The table below contains 12 point defects in crystals that contain magnesium. For each of them it gives the substitution energy, distance to the site's neighbours and change in volume per atom, which were calculated with PET-OMat-S using UPET.

\begin{tabular}{lrrrrr}
\hline
crystal & crystal structure & defect & substitution energy (eV) & mean distance to neighbours (Å) & change in volume (\%) \\
\hline
Mg3AlPt2 & Fd-3m & Fe-doped, cell of 24 atoms & 2.51 & 2.772 & -1.091 \\
MgW & Cmmm & Cd-doped, −1\% biaxial strain in the (010) plane, cell of 36 atoms & 0.21 & 2.991 & 0.053 \\
CaYMg4 & F-43m & Mn-doped, cell of 24 atoms & 0.75 & 2.944 & -1.188 \\
MgCdSn2O6 & R3 & In-doped, cell of 40 atoms & -0.40 & 2.256 & -0.322 \\
Mg2Mn2N & Cmmm & Cu-doped, cell of 30 atoms & -1.12 & 2.881 & -0.983 \\
MgZn2O3 & P3m1 & Sb-doped, cell of 36 atoms & 5.49 & 2.184 & 3.410 \\
Mg2InAgTe4 & I-42m & Si-doped, cell of 32 atoms & 1.58 & 2.624 & -1.450 \\
Mg4CdO5 & I4/m & B-doped, cell of 40 atoms & -0.18 & 2.031 & -0.545 \\
SrMgCuSb2 & P3m1 & Si-doped, cell of 30 atoms & 1.33 & 2.574 & -1.487 \\
MgCu2 & cubic Laves & Li-doped, cell of 24 atoms & 0.11 & 2.479 & 0.452 \\
Rb2MgF4 & I4/mmm & Na-doped, cell of 35 atoms & 4.66 & 2.311 & 4.048 \\
Mg2Zn3CdO6 & P3m1 & In-doped, cell of 48 atoms & 0.22 & 2.276 & 0.510 \\
\hline
\end{tabular}

Knowing the change in volume per atom of a crystal in this set does not tell you much about its substitution energy. Of all crystals in the table, Sb-doped MgZn2O3 has the highest substitution energy (5.49 eV) and Cu-doped Mg2Mn2N the lowest (-1.12 eV). The 3 crystals that contain cadmium have a mean substitution energy of -0.12 eV, and the others one of 1.72 eV. For all defects, the charge is zero and the energy is based on exchanging atoms with the pure elements.